Tabulated formation energy, volume per atom, density and minimum direct gap for crystals of three elements

Here we turn to 11 crystals of three elements. Their formation energy, volume per atom, density and minimum direct gap, as listed in the table, come from calculations with r2SCAN performed in the unnamed plane-wave code.

```
crystal   structure  formation energy (eV/atom)  volume per atom (Å³)  density (g/cm³)  minimum direct gap (eV)
Zn2SiO4      spinel                     -2.1614                   9.6              5.5                      3.3
Th2SN2       I4/mmm                     -2.1614                  19.8              8.8                      2.4
Th2TeN2      I4/mmm                     -2.0882                  22.2              9.3                      2.0
Cs3As5O9       P31m                     -1.5462                  22.7              4.0                      3.8
TiC3O8           C2                     -1.4818                   8.9              3.3                      3.0
LiAlS2     P6_3/mmc                     -1.2337                  19.5              2.1                      2.8
CaCu2Te2      P-3m1                     -0.7309                  23.8              5.9                      1.5
ScCN           C2/m                     -0.7242                  11.7              3.4                      1.5
ZnSnS2        P-4m2                     -0.4650                  25.6              4.0                      1.4
Al5InSb6       P31m                     -0.2571                  30.3              4.5                      1.2
Ge3Sn3N8        P-6                      0.0712                  14.3              5.7                      1.2
```

Averaged over the 3 crystals that contain oxygen, the minimum direct gap is 3.4 eV, whereas the others average 1.8 eV. Crystals with a larger minimum direct gap tend to have a lower formation energy. Counter to this trend, the minimum direct gap of Cs3As5O9 (3.8 eV) is larger than that of Th2SN2 (2.4 eV), and yet the formation energy of Cs3As5O9 (-1.5462 eV/atom) is higher than that of Th2SN2 (-2.1614 eV/atom).